Crystals of space group I4/mmm: density of states near the Fermi level and Fermi velocity

Logged here are 9 crystals of space group I4/mmm with their density of states near the Fermi level and Fermi velocity, computed at the r2SCAN+rVV10 level using VASP 6.6.1. The geometries used here come from an earlier relaxation with r2SCAN. No calculation was needed for the mean atomic mass, which is fixed by the formula.

```
crystal	DOS within 0.2 eV of the Fermi level (states/eV per atom)	mean atomic mass (u)	mean Fermi velocity (×10⁵ m/s)
MoGe2	0.2	80	4.2
YC2	0.2	38	9.7
TaGe2	0.3	109	8.5
Cd	0.3	112	14.6
YB2	0.5	37	5.4
MgZr3	0.8	74	2.5
Zr3In	0.8	97	3.3
Zr3Sn	0.9	98	3.5
Zr3Ag	1.2	95	2.9
```

Fermi velocity and density of states near the Fermi level broadly run against each other here: a higher Fermi velocity usually comes with a lower density of states near the Fermi level. It does not hold for TaGe2 against MoGe2: Fermi velocity 8.5 ×10⁵ m/s against 4.2 ×10⁵ m/s, but density of states near the Fermi level 0.3 states/eV per atom against 0.2 states/eV per atom, so the density of states near the Fermi level of TaGe2 is higher. Taking only the 4 crystals that contain zirconium gives a mean density of states near the Fermi level of 0.9 states/eV per atom. The rest of the table gives 0.3 states/eV per atom.